## Calculated Fermi velocity and density of states near the Fermi level of crystals that contain platinum

Here we summarize PBEsol calculations in Quantum ESPRESSO of the Fermi velocity and density of states near the Fermi level for 11 crystals that contain platinum. All calculations start from structures relaxed with PBE. Only the mean atomic mass is not a calculated result. It is obtained from the chemical formula.

```
crystal           mean Fermi velocity (×10⁵ m/s)  DOS within 0.2 eV of the Fermi level (states/eV per atom)  mean atomic mass (u)
FeNiPtRe (Pmmm)                              2.5                                                      1.282                 124.0
CoNiPt (I4mm)                                3.1                                                      1.145                 104.2
NiPtRu2 (Cmmm)                               3.4                                                      1.579                 114.0
TaAl2Pt (I4/mmm)                             3.4                                                      0.590                 107.5
NiPtRu2 (P4mm)                               3.7                                                      1.250                 114.0
PtRuSiGe (P4mm)                              4.5                                                      0.405                  99.2
ZnPtSe2 (P-3m1)                              5.2                                                      0.511                 104.6
AuPt (R-3m)                                  6.2                                                      0.608                 196.0
Cu2Pt (I4/mmm)                               7.6                                                      0.391                 107.4
InAuPdPt (Pmm2)                              8.3                                                      0.288                 153.3
Pt2Si (I4/mmm)                              10.4                                                      0.253                 139.4
```

As a rule, the density of states near the Fermi level is lower where the Fermi velocity is higher, with some exceptions. One exception is AuPt, with a Fermi velocity of 6.2 ×10⁵ m/s and a density of states near the Fermi level of 0.608 states/eV per atom, compared with PtRuSiGe, with a Fermi velocity of 4.5 ×10⁵ m/s and a density of states near the Fermi level of 0.405 states/eV per atom. Its Fermi velocity is higher, but its density of states near the Fermi level is higher. Averaged over the 4 crystals that contain nickel, the Fermi velocity is 3.2 ×10⁵ m/s. For the rest of the table it is 6.5 ×10⁵ m/s.